**Crystals that contain manganese and their net spin moment per atom, formation energy and mean nearest-neighbour distance**

We report the net spin moment per atom, formation energy and mean nearest-neighbour distance of 15 crystals that contain manganese. The values were obtained from PBE calculations in VASP.

```
crystal             net moment per atom (μB)  formation energy (eV/atom)  mean nearest-neighbour distance (Å)
MnCuPb2O4 (P4/mmm)                       0.0                      -1.088                                 2.08
MnCu7As4 (Amm2)                          0.3                      -0.008                                 2.48
Sr2VMnO6 (P4/mmm)                        0.3                      -2.541                                 2.07
Mn2Al6Cu3Re (C2/m)                       0.4                      -0.215                                 2.58
Sc2MnFeO6 (Fm-3m)                        0.5                      -1.961                                 2.01
SrCaMn2O6 (P4/mmm)                       0.6                      -2.241                                 2.05
LiMnFeO4 (Imma)                          0.8                      -1.659                                 1.92
NbMnN (I-4m2)                            0.9                      -0.519                                 2.03
PrMnSO2 (P4/mmm)                         1.2                      -1.861                                 2.21
MnFe2Ni9 (P-3m1)                         1.2                      -0.103                                 2.50
MnNi2Pd (P4mm)                           1.3                      -0.008                                 2.55
NbMnFe4 (P-6m2)                          1.7                      -0.053                                 2.49
Mn2CoSn (F-43m)                          1.9                       0.120                                 2.65
MnFeCo2 (Immm)                           2.2                       0.055                                 2.45
MnFe2Co3 (Cmmm)                          2.3                      -0.067                                 2.46
```

- On the whole, the mean nearest-neighbour distance and the formation energy rise together, with a larger mean nearest-neighbour distance mostly matching a higher formation energy.
- A departure from this pattern appears for Mn2Al6Cu3Re and MnFeCo2. The mean nearest-neighbour distance is larger for Mn2Al6Cu3Re (2.58 Å) than for MnFeCo2 (2.45 Å), yet the formation energy is lower for Mn2Al6Cu3Re (-0.215 eV/atom) than for MnFeCo2 (0.055 eV/atom).
- The comparison of Sr2VMnO6 with LiMnFeO4 also departs from the tendency. The mean nearest-neighbour distance is 2.07 Å for Sr2VMnO6 and 1.92 Å for LiMnFeO4, so it is larger for Sr2VMnO6. The formation energy of Sr2VMnO6, -2.541 eV/atom, is nonetheless lower than the -1.659 eV/atom obtained for LiMnFeO4.
- SrCaMn2O6 and NbMnN match closely in mean nearest-neighbour distance (2.05 Å, 2.03 Å) but not in formation energy (-2.241 eV/atom, -0.519 eV/atom).